# Computed values of minimum direct gap and mean nearest-neighbour distance: films with (001) faces

Listed below are 11 films with (001) faces with their minimum direct gap and mean nearest-neighbour distance, as obtained from r2SCAN calculations in VASP.

```
crystal      crystal structure    film  minimum direct gap (eV)  mean nearest-neighbour distance (Å)
MgC2(001)               I4/mmm  14.1 Å                      2.7                                 1.57
SiO2(001)               rutile  12.1 Å                      3.3                                 1.72
LuVO4(001)              I4_1/a  11.0 Å                      2.9                                 1.81
AgReO4(001)             I4_1/a   8.7 Å                      2.3                                 1.87
LiScO2(001)           P4_12_12   6.6 Å                      3.9                                 1.91
CsReO4(001)           I4_1/amd   7.3 Å                      4.7                                 1.96
ScTaO4(001)               P2_1  15.4 Å                      3.7                                 2.00
MgO(001)             rock salt   6.2 Å                      4.2                                 2.09
In2O3(001)                C2/m   6.6 Å                      1.6                                 2.15
CaCl2(001)                Pnnm  10.3 Å                      5.8                                 2.67
SnTe(001)            rock salt   9.4 Å                      0.5                                 3.07
```

The mean nearest-neighbour distance is largest for SnTe(001) (3.07 Å) and smallest for MgC2(001) (1.57 Å). In this set, the mean nearest-neighbour distance shows no clear dependence on the minimum direct gap.